# A table of band gaps for crystals that contain zinc

Using PBE+D4 as implemented in CP2K, we computed the band gaps of 6 crystals that contain zinc, and the table shows them side by side. All geometries had first been relaxed with r2SCAN, a different method from the one used here. One column stands apart: the mean atomic mass follows from the composition, not from the calculations.

| crystal | band gap (eV) | mean atomic mass (u) |
|---|---|---|
| ZnCO3 (R-3c) | 3.71 | 25.08 |
| ZnCS3 (R-3c) | 0.54 | 34.71 |
| MgZn3O4 (I-42m) | 1.29 | 35.56 |
| CaZn3O4 (I-42m) | 1.50 | 37.53 |
| Zn3CdO4 (I-42m) | 0.28 | 46.57 |
| BaZnAsF (P4/nmm) | 0.33 | 74.16 |

- The largest band gap in the table belongs to ZnCO3, at 3.71 eV, and the smallest band gap to Zn3CdO4, at 0.28 eV.
- Crystals with a larger band gap tend to have a lower mean atomic mass.
- One pair that goes against it is CaZn3O4 and ZnCS3. Although CaZn3O4 has the larger band gap, 1.50 eV compared with 0.54 eV, its mean atomic mass of 37.53 u is higher than the 34.71 u of ZnCS3.